For 10 zinc-doped crystals, the density of states near the Fermi level and substitution energy given here were calculated with PBE, using GPAW 26.7.0.

```
crystal	crystal structure	defect	DOS within 0.4 eV of the Fermi level (states/eV per atom)	substitution energy (eV)
MnTe	NiAs type	Zn-doped, −3% biaxial strain in the (0001) plane, cell of 36 atoms	0.31	0.18
In	fcc	Zn-doped, cell of 27 atoms	0.48	0.41
Al3PN2	P3m1	Zn-doped, cell of 36 atoms	0.07	1.10
TiAl2	I4_1/amd	Zn-doped, cell of 24 atoms	0.47	0.30
NaLiGaH2	I4mm	Zn-doped, cell of 25 atoms	0.11	0.23
GaSn	I-4m2	Zn-doped, cell of 32 atoms	0.55	0.38
TaAl5CuW	P4/mmm	Zn-doped, cell of 32 atoms	0.30	-0.55
Co3S4	Fd-3m	Zn-doped, cell of 28 atoms	0.61	-0.24
AlCu	R-3m	Zn-doped, cell of 32 atoms	0.32	0.19
Zr4AlCdC2	P-6m2	Zn-doped, −0.75% biaxial strain in the (0001) plane, cell of 32 atoms	0.59	0.69
```

With 1.10 eV, Zn-doped Al3PN2 shows the highest substitution energy of the set, while Zn-doped TaAl5CuW, with -0.55 eV, shows the lowest. The substitution energy does not appear to follow the density of states near the Fermi level in any systematic way for the crystals listed here. The energies listed apply to neutral defects, where atoms are exchanged with the pure elements.